For 9 crystals of space group I4/mmm that contain selenium, formation energy, density and mean nearest-neighbour distance were calculated with PBEsol, using VASP 6.6.1. The table gives the results. Mean atomic mass is a property of the formula, not a result of these runs.

```
crystal,mean atomic mass (u),formation energy (eV/atom),density (g/cm³),mean nearest-neighbour distance (Å)
TeSe,103.29,0.0398,6.53,2.94
Ge3Se2S,67.98,-0.2395,5.45,2.70
Sn5Te4Se,118.29,-0.3089,6.51,3.07
Sn2Pb2Te3Se,139.20,-0.3441,7.40,3.10
GeSn3Se4,93.08,-0.3710,6.15,2.88
CdPb3Se2S2,119.51,-0.4983,7.74,2.87
CdPb4Se5,133.61,-0.5075,8.11,2.89
Ca2HfSe4,82.08,-1.4494,5.02,2.62
Gd2SeO2,85.09,-3.1259,7.99,2.45
```

Mostly, the mean atomic mass is higher in crystals whose mean nearest-neighbour distance is larger. Against the trend, TeSe has a larger mean nearest-neighbour distance than CdPb3Se2S2, 2.94 Å against 2.87 Å, and a mean atomic mass that is lower, 103.29 u against 119.51 u. Sn2Pb2Te3Se has the largest mean nearest-neighbour distance in the table, 3.10 Å. Gd2SeO2 has the smallest, 2.45 Å. With mean nearest-neighbour distance values of 2.88 Å and 2.89 Å, GeSn3Se4 and CdPb4Se5 are almost alike. In mean atomic mass they are not: 93.08 u against 133.61 u.